The volume per atom and density of crystals that contain selenium

My calculations with LDA in SIESTA gave the volume per atom and density of the 15 crystals that contain selenium shown in the table. The mean atomic mass in the table is not a result of my calculations. It follows directly from the formula of each crystal.

```
crystal              volume per atom (Å³)  density (g/cm³)  mean atomic mass (u)
NbW3SeS7 (Pm)                       17.43             7.52                    79
Ti2Mo2Te7Se (P3m1)                  24.32             7.17                   105
NbSnSeS3 (P3m1)                     20.29             5.28                    64
RuSe2 (Pnnm)                        18.15             7.90                    86
WSe3 (P4/nmm)                       31.54             5.54                   105
ZnCu2GeSe2S2 (Fmm2)                 19.66             5.14                    61
CaSn2PbSe6 (P4/mmm)                 28.50             5.58                    96
NaGaSe2 (I-42d)                     25.19             4.13                    63
TaW3Se8 (Imm2)                      19.86             9.51                   114
Ge2Sn2Te3Se (Pm)                    27.41             6.39                   106
SnTeSe (P6_3mc)                     27.36             6.58                   108
Na7LiSe4 (P-43m)                    23.83             2.81                    40
PbSe2 (Pbcn)                        29.81             6.78                   122
ZnCu2GeSe4 (I-42m)                  21.51             5.61                    73
Sb2TeSe2 (R-3m)                     27.30             6.44                   106
```

In general I found that a higher mean atomic mass goes together with a higher density, but not in every case. I noticed at least one case that does not fit. With 106 u, the mean atomic mass of Ge2Sn2Te3Se is higher than the 79 u of NbW3SeS7, but the density of Ge2Sn2Te3Se is lower, at 6.39 g/cm³ against 7.52 g/cm³. I found that Ge2Sn2Te3Se is the less dense crystal even though its atoms are heavier than those of NbW3SeS7. This is because each atom in Ge2Sn2Te3Se takes up 27.41 Å³, while in NbW3SeS7 it takes up 17.43 Å³. As density is mean atomic mass over volume per atom, the extra room is the reason. Likewise, Sb2TeSe2 has a higher mean atomic mass than RuSe2 (106 u and 86 u), while the density I calculated for Sb2TeSe2, 6.44 g/cm³, is lower than the 7.90 g/cm³ I got for RuSe2. Density is the mean atomic mass divided by the volume per atom. For Sb2TeSe2 the volume per atom is 27.30 Å³, and for RuSe2 it is 18.15 Å³. This is why Sb2TeSe2 is less dense than RuSe2, even though its atoms are heavier.